For 15 crystals of space group Cm, the shear modulus, effective electron mass and effective hole mass were calculated with PBEsol using VASP, and the results are given below. The mean atomic mass was not calculated with the method above. It follows from the chemical formula.

| crystal | shear modulus (GPa) | electron mass (mₑ) | hole mass (mₑ) | mean atomic mass (u) |
|---|---|---|---|---|
| B6PN5 | 295.80 | 0.43 | 0.322 | 13.8 |
| Sc2AlInN4 | 134.59 | 0.52 | 0.519 | 36.0 |
| Sc5AlN6 | 71.96 | 0.41 | 0.360 | 28.0 |
| YAl2GaN4 | 56.93 | 0.24 | 1.732 | 33.6 |
| Al3Ga2InAs3P3 | 41.57 | 0.11 | 0.215 | 54.4 |
| Al2SbAs | 36.75 | 0.10 | 0.204 | 62.7 |
| Al2GaIn2As5 | 34.15 | 0.04 | 0.100 | 72.8 |
| Al2In3SbP4 | 33.56 | 0.09 | 0.314 | 64.4 |
| Al2GaSb2As | 32.58 | 0.18 | 0.140 | 73.7 |
| Al2Ga3Sb4As | 31.98 | 0.04 | 0.091 | 82.5 |
| Al2GaCd3As3Se3 | 26.44 | 0.06 | 0.153 | 76.9 |
| Zn6Te5Se | 24.71 | 0.09 | 0.187 | 92.4 |
| ZnIn2Se3S | 20.75 | 0.12 | 0.277 | 80.6 |
| MgCd2Te2Se | 13.71 | 0.10 | 0.237 | 97.2 |
| Cs2Ge2Br3Cl3 | 9.83 | 0.14 | 0.082 | 75.7 |

The shear modulus ranges from 9.83 GPa for Cs2Ge2Br3Cl3 to 295.80 GPa for B6PN5. As a tendency, the mean atomic mass decreases as the shear modulus increases, so crystals with a higher shear modulus mostly show a lower mean atomic mass. Compared with Cs2Ge2Br3Cl3, Al2Ga3Sb4As has a higher shear modulus (31.98 GPa against 9.83 GPa) but a higher mean atomic mass (82.5 u against 75.7 u), which runs against the trend. For the 4 crystals that contain nitrogen, the mean shear modulus comes to 139.82 GPa. The remaining crystals have a mean of 27.82 GPa.

The results say nothing about whether each crystal can be made. Some of them have been described only on paper.